Below are 6 films that contain selenium. Their mean nearest-neighbour distance, surface energy and ionisation energy were calculated using PBEsol as implemented in GPAW.

| crystal | crystal structure | film | mean nearest-neighbour distance (Å) | surface energy (J/m²) | ionisation energy (eV) |
|---|---|---|---|---|---|
| GePbSeS(100) | Pmn2_1 | 8.1 Å | 2.58 | 0.28 | 4.654 |
| Cd5SeS4(100) | Imm2 | 6.2 Å | 2.48 | 0.44 | 5.817 |
| Ca2Ge2Te3Se3(010) | Cm | 4.8 Å | 2.63 | 0.25 | 4.984 |
| CdHgTeSe(11-20) | R3m | 4.5 Å | 2.62 | 0.19 | 5.357 |
| Li2Se(111) | antifluorite | 3.4 Å | 2.55 | 0.36 | 4.716 |
| MgZnSe2(11-20) | P3m1 | 8.2 Å | 2.43 | 0.39 | 6.060 |

Of these crystals, Cd5SeS4(100) has the highest surface energy, at 0.44 J/m², whilst CdHgTeSe(11-20) has the lowest surface energy, at 0.19 J/m². On the whole, the surface energy is lower where the mean nearest-neighbour distance is larger. Compare Cd5SeS4(100) and MgZnSe2(11-20): 2.48 Å against 2.43 Å for the mean nearest-neighbour distance, but 0.44 J/m² against 0.39 J/m² for the surface energy, so the surface energy of Cd5SeS4(100) is higher despite its larger mean nearest-neighbour distance.